Table of density and volume per atom for crystals that contain silicon

The table lists the density and volume per atom of 11 crystals that contain silicon, which we calculate with PET-OMat-S+D3(BJ) in UPET.

| crystal | structure | density (g/cm³) | volume per atom (Å³) |
|---|---|---|---|
| SiO2 | P6_3/mmc | 1.9 | 17.2 |
| SiO2 | Pccn | 2.4 | 13.8 |
| MgSiO3 | C2/c | 3.1 | 10.9 |
| Si2SnO6 | C222 | 3.1 | 16.2 |
| MgSiO3 | Pnma | 4.1 | 8.2 |
| SiO2 | fluorite | 4.2 | 7.9 |
| SrSiN2 | P2_1/c | 4.4 | 13.6 |
| Si4Se7S | P3m1 | 4.6 | 21.1 |
| SiGe3 | P3m1 | 4.6 | 22.2 |
| Fe2Si3 | P-4c2 | 5.6 | 11.6 |
| SiGe3O8 | C2/m | 5.7 | 9.1 |

We find no clear link between density and volume per atom here. To obtain the density, the report divides the mean atomic mass (in u) by the volume per atom (in Å³) and multiplies by 1.6605, which yields g/cm³. SiGe3O8 has the highest density in the table, 5.7 g/cm³, and SiO2 (P6_3/mmc) has the lowest density, 1.9 g/cm³.